PBEsol+D3(BJ) calculations performed in SIESTA 5.4.2 provide the mean nearest-neighbour distance, band gap and energy above the bulk of the 11 single layers collected here.

| crystal | mean nearest-neighbour distance (Å) | band gap (eV) | energy above the bulk (J/m²) |
|---|---|---|---|
| Zn2PBr | 2.3516 | 0.6 | 0.50 |
| Sb2As2Te5Se | 2.8525 | 0.7 | 0.84 |
| BiSbSe3 | 2.8609 | 0.8 | 0.71 |
| SnSeS | 2.6260 | 0.9 | 0.63 |
| BiSbTe3 | 3.0417 | 0.9 | 0.80 |
| Bi2Te3 | 3.0762 | 1.2 | 0.82 |
| Ga2In2TeSe3 | 2.5354 | 1.3 | 0.49 |
| GaSe | 2.4524 | 2.3 | 0.48 |
| LiBiBr2Cl2 | 2.6691 | 3.0 | 0.37 |
| ZnCdCl4 | 2.5078 | 4.4 | 0.33 |
| MgBr2 | 2.6675 | 5.2 | 0.39 |

- Energy above the bulk and band gap are negatively correlated in this set: crystals whose energy above the bulk is higher mostly have a smaller band gap.
- This does not apply to every pair. Bi2Te3 has a higher energy above the bulk than Zn2PBr (0.82 J/m² and 0.50 J/m²) and nevertheless a larger band gap (1.2 eV and 0.6 eV).
- The band gap ranges from 0.6 eV for Zn2PBr to 5.2 eV for MgBr2.